# Results for crystals that contain germanium: maximum atomic spin moment, volume per atom and density

For 8 crystals that contain germanium, the following table gives the maximum atomic spin moment, volume per atom and density as calculated with PBE in the unnamed code.

```
crystal,max. spin moment of an atom (μB),volume per atom (Å³),density (g/cm³)
Ba2MoGeO6 (P4/mmm),0.47,13.409,6.678
Co3PtSi2Ge2 (Amm2),0.50,12.947,9.191
Co3RuSiGe (Pm),0.63,11.838,8.851
CoRuSiGe (P2_1),0.81,13.028,8.307
Co3PdSiGe (Pm),0.90,12.159,8.739
CdNi3Ge4O8 (Pm),1.49,14.292,5.134
Fe3GeSn (R3m),2.14,14.982,7.955
Fe7Ge4 (P-6m2),2.36,12.929,7.956
```

Where the density is higher, the volume per atom is mostly smaller. An exception is Co3PtSi2Ge2: its density of 9.191 g/cm³ is higher than that of Co3PdSiGe (8.739 g/cm³), while its volume per atom of 12.947 Å³ is larger than that of Co3PdSiGe (12.159 Å³). Although the atoms of Co3PtSi2Ge2 take up more room than those of Co3PdSiGe, Co3PtSi2Ge2 has the higher density. The mean atomic mass explains this: 71.7 u for Co3PtSi2Ge2 against 64.0 u for Co3PdSiGe. The density ranges from 5.134 g/cm³ for CdNi3Ge4O8 to 9.191 g/cm³ for Co3PtSi2Ge2. The mean density is 8.772 g/cm³ among the 4 crystals that contain silicon and 6.931 g/cm³ among the others.